This section treats 11 films with (111) faces. The table gives their work function, density of states near the Fermi level and maximum atomic spin moment, each computed with r2SCAN in the unnamed code. Before these calculations, we relax the crystal structures with PBEsol.

| crystal | crystal structure | film | work function (eV) | DOS within 0.2 eV of the Fermi level (states/eV per atom) | max. spin moment of an atom (μB) |
|---|---|---|---|---|---|
| Fe6AuPt(111) | – | 8 Å, Au at the surface | 5.051 | 1.05 | 3.096 |
| Fe2Co3Ni3(111) | – | 8 Å, Co at the surface | 5.093 | 0.66 | 3.064 |
| Ni6CuAg(111) | – | 8 Å, Ag at the surface | 4.954 | 1.00 | 0.701 |
| Fe3Pt(111) | Cu3Au type | 6.4 Å | 4.957 | 1.02 | 3.121 |
| CoNi6Cu(111) | – | 8 Å, Co at the surface | 4.978 | 0.92 | 2.089 |
| Ti2Co3Pt3(111) | – | 8 Å, Pt at the surface | 5.288 | 0.68 | 1.353 |
| Fe2Ni3Pt3(111) | – | 8 Å, Pt at the surface | 5.285 | 0.55 | 3.201 |
| MnPt3(111) | Cu3Au type | 20.1 Å | 5.173 | 0.71 | 4.193 |
| Fe6NiPt(111) | – | 8 Å, Ni at the surface | 4.844 | 1.09 | 3.135 |
| FeNi3(111) | – | 8 Å, Ni at the surface | 5.102 | 0.54 | 3.187 |
| Rb2OsBr6(111) | Fm-3m | 11.9 Å | 5.089 | 0.48 | 1.247 |

Among these crystals, Ti2Co3Pt3(111) has the largest work function, 5.288 eV, and Fe6NiPt(111) the smallest, 4.844 eV. On the whole, the density of states near the Fermi level falls as the work function rises, although the trend admits exceptions. Compare Ti2Co3Pt3(111) with Rb2OsBr6(111). The work function of Ti2Co3Pt3(111) is larger (5.288 eV against 5.089 eV), while its density of states near the Fermi level is higher (0.68 states/eV per atom against 0.48 states/eV per atom).